For 9 crystals that contain platinum, we calculated the Fermi velocity, degree of spin polarisation near the Fermi level and net spin moment per atom with PBE, using SIESTA. The results are given below.

\begin{tabular}{lrrrr}
\hline
crystal & structure & mean Fermi velocity (×10⁵ m/s) & degree of spin polarisation (\%) & net moment per atom (μB) \\
\hline
FeCoNiPt & P2/m & 3.20 & 59.80 & 1.40 \\
TiFeCoPt & P4mm & 2.14 & 69.63 & 0.86 \\
Ni2Pt & I4/mmm & 2.81 & 73.42 & 0.57 \\
Ni3Pt & Fm-3m & 2.27 & 60.93 & 0.54 \\
Co2NiPt & Pmmm & 2.83 & 73.05 & 1.18 \\
CoPtAsI & P3m1 & 2.45 & 28.98 & 0.08 \\
FeNi2Pt & P-6m2 & 2.94 & 66.18 & 1.08 \\
Ni2Pt & CdI2 type & 2.80 & 76.66 & 0.55 \\
Cu2PtRh & I-4m2 & 1.95 & 15.12 & 0.16 \\
\hline
\end{tabular}

FeCoNiPt has the highest Fermi velocity in the table, and Cu2PtRh has the lowest Fermi velocity. The Fermi velocity mostly increases together with the net spin moment per atom. TiFeCoPt departs from this trend. Its net spin moment per atom is larger than that of CoPtAsI (0.86 μB against 0.08 μB), yet its Fermi velocity is lower (2.14 ×10⁵ m/s against 2.45 ×10⁵ m/s). Although their net spin moment per atom is almost equal, at 0.54 μB for Ni3Pt and 0.55 μB for Ni2Pt (CdI2 type), the two differ clearly in Fermi velocity: 2.27 ×10⁵ m/s against 2.80 ×10⁵ m/s. These calculations do not establish that every listed crystal can be made. Some are known only on paper.